# Calculated density of states near the Fermi level and work function of films with (100) faces

We calculated the density of states near the Fermi level and work function of 12 films with (100) faces with PBE, using SIESTA, and collected the results in the table below. The crystal structures used here had been relaxed beforehand with PBEsol.

```
crystal       crystal structure    film  DOS within 0.2 eV of the Fermi level (states/eV per atom)  work function (eV)
PdSe2(100)                 Pa-3   6.2 Å                                                        0.3                5.01
NiPtSi2(100)             Pmn2_1   3.5 Å                                                        0.7                4.86
Ni3Ru(100)                 Pmmn   8.2 Å                                                        1.7                4.85
NiCu5(100)                 C2/m  18.4 Å                                                        0.5                4.76
WSiGe(100)                 I4mm   8.1 Å                                                        0.5                4.64
TaSiAs(100)              P4/nmm   8.7 Å                                                        0.5                4.38
NbSiAs(100)              P4/nmm   7.0 Å                                                        0.6                4.32
CuAg2Sn(100)             Pmn2_1   6.9 Å                                                        0.3                4.32
MnFeNi2(100)              I-4m2   7.0 Å                                                        1.1                4.30
Ni2SiGe(100)             Pmn2_1   5.0 Å                                                        0.5                4.29
YNi2P2(100)              I4/mmm   5.7 Å                                                        0.6                3.79
Nb3B2(100)               P4/mbm   9.2 Å                                                        0.5                3.47
```

The density of states near the Fermi level does not follow the work function in any obvious way here. Of all the crystals listed, PdSe2(100) has the largest work function at 5.01 eV, while Nb3B2(100) has the smallest at 3.47 eV.